**Crystals of three elements: volume per atom, c-axis Drude plasma energy and c-axis phonon-limited resistivity at 300 K**

The following table covers 18 crystals of three elements. The volume per atom, c-axis Drude plasma energy and c-axis phonon-limited resistivity at 300 K given there were calculated in the unnamed plane-wave code with PBEsol.

```
crystal            volume per atom (Å³)  c-axis Drude plasma energy (eV)  c-axis phonon-limited resistivity at 300 K (μΩ cm)
LaRu2Ge2 (I4/mmm)                  18.3                            5.497                                                  10
YHfN2 (R-3m)                       12.6                            6.755                                                  10
LuCu2Si2 (I4/mmm)                  14.8                            4.614                                                  10
Ta2NbN3 (P-62m)                    11.2                            3.209                                                  13
ZrTaN2 (P-6m2)                     11.0                            5.824                                                  13
TiAl2Ni (P4/mmm)                   13.7                            4.433                                                  15
Al3NiRu2 (P4/mmm)                  12.8                            4.389                                                  16
ZrVN (P4/nmm)                      12.5                            4.908                                                  18
VWN (R3m)                          11.1                            4.548                                                  28
Ta2CuRu (P4mm)                     15.1                            3.436                                                  32
Ti2AlN (R3m)                       12.9                            2.823                                                  34
ZrTiGe2 (R-3m)                     18.3                            2.614                                                  34
VWGe4 (P4/mmm)                     14.6                            2.210                                                  47
HfTiSi2 (P4/mmm)                   17.4                            2.398                                                  53
NiIrGe (P4/nmm)                    13.0                            3.812                                                  63
TiCuAg (P3m1)                      14.9                            3.668                                                  83
Sc2TeSe (R-3m)                     22.0                            1.861                                                 136
Ti2AsC (R-3m)                      13.1                            3.125                                                 152
```

Of the crystals in the table, YHfN2 has the highest c-axis Drude plasma energy, at 6.755 eV, and Sc2TeSe has the lowest c-axis Drude plasma energy, at 1.861 eV. The c-axis Drude plasma energy and the c-axis phonon-limited resistivity at 300 K tend to move in opposite directions: crystals with a higher c-axis Drude plasma energy mostly show a lower c-axis phonon-limited resistivity at 300 K. This does not hold for VWN and Ta2NbN3. The c-axis Drude plasma energy of VWN is higher, at 4.548 eV against 3.209 eV, but its c-axis phonon-limited resistivity at 300 K is higher, at 28 μΩ cm against 13 μΩ cm.